## Crystals that contain lead: calculated density and volume per atom

The following table summarizes the density and volume per atom of 7 crystals that contain lead, as calculated with GPAW at the r2SCAN level. The mean atomic mass is included for reference and is derived from the chemical formula rather than from the calculations. Whether all of these crystals can actually be prepared is not shown by calculations of this type, and some of them exist only as theoretical structures.

\begin{tabular}{lrrr}
\hline
crystal & mean atomic mass (u) & density (g/cm³) & volume per atom (Å³) \\
\hline
CsPbBr2Cl (P4/mmm) & 107.07 & 4.4 & 40.05 \\
GeSnPb2 (P3m1) & 151.44 & 7.2 & 34.86 \\
PtPb3TeSe3 (P4/mmm) & 147.65 & 9.0 & 27.16 \\
Si2Ge3Pb2C (Pmm2) & 87.56 & 6.3 & 23.02 \\
Rh3Pb2S2 (R-3m) & 112.46 & 9.8 & 19.14 \\
ZrTiPb2O6 (P4mm) & 64.95 & 7.8 & 13.77 \\
Cd2PbO4 (Pbam) & 70.86 & 8.8 & 13.37 \\
\hline
\end{tabular}

Among the crystals considered, CsPbBr2Cl has the largest volume per atom, at 40.05 Å³, while the smallest volume per atom, 13.37 Å³, is obtained for Cd2PbO4. Crystals with a higher mean atomic mass tend to have a larger volume per atom as well. A deviation is observed for PtPb3TeSe3 compared with CsPbBr2Cl. Its mean atomic mass is higher (147.65 u against 107.07 u), but its volume per atom (27.16 Å³) is smaller than that of CsPbBr2Cl (40.05 Å³).